### Table of band gap and density for crystals of space group C2/m that contain oxygen

In the table, 17 crystals of space group C2/m that contain oxygen are listed together with their band gap and density, obtained from PBE calculations performed in SIESTA 5.4.2. Unlike the other columns, the mean atomic mass is obtained directly from the composition. A slight overestimate of the volume is usual for PBE, and the densities are correspondingly slightly too low.

| crystal | band gap (eV) | mean atomic mass (u) | density (g/cm³) |
|---|---|---|---|
| Mn3CrO8 | 0.000 | 28.7 | 5.054 |
| Na5In3O4 | 0.000 | 43.6 | 3.828 |
| Hf3NbO8 | 0.000 | 63.0 | 8.296 |
| Nb3WO8 | 0.000 | 49.2 | 6.911 |
| V2Mn2O7 | 0.346 | 29.4 | 3.841 |
| ZnSnO3 | 0.415 | 46.4 | 5.965 |
| HgSiO3 | 0.464 | 55.3 | 7.702 |
| TiMoN2O2 | 1.462 | 34.0 | 4.388 |
| LaTaSn2O6 | 1.650 | 65.3 | 6.740 |
| Na3GaO3 | 2.242 | 26.7 | 3.115 |
| Hf3SnO8 | 2.292 | 65.2 | 8.421 |
| HfTiO4 | 2.689 | 48.4 | 6.192 |
| Ba2LaNbO6 | 3.036 | 60.2 | 6.058 |
| NbAlO4 | 3.466 | 30.6 | 4.204 |
| MgHfO3 | 4.214 | 50.2 | 6.460 |
| Li2CO3 | 4.425 | 12.3 | 2.253 |
| Y2Si2O7 | 4.879 | 31.5 | 3.924 |

When the crystals are compared in pairs, the one with the higher density usually also has the higher mean atomic mass. A counterexample is Mn3CrO8, whose density (5.054 g/cm³) is higher than that of Na5In3O4 (3.828 g/cm³) but whose mean atomic mass (28.7 u) is lower than the value for Na5In3O4 (43.6 u). Na5In3O4 is less dense than Mn3CrO8 despite its heavier atoms. This follows from the larger volume per atom of Na5In3O4, 18.9 Å³ against 9.4 Å³. The lowest density was calculated for Li2CO3, 2.253 g/cm³, whereas Hf3SnO8 reaches the highest density in the set, 8.421 g/cm³. Averaged over the 4 crystals that contain hafnium, the density is 7.342 g/cm³. For the remaining crystals the mean is 4.922 g/cm³.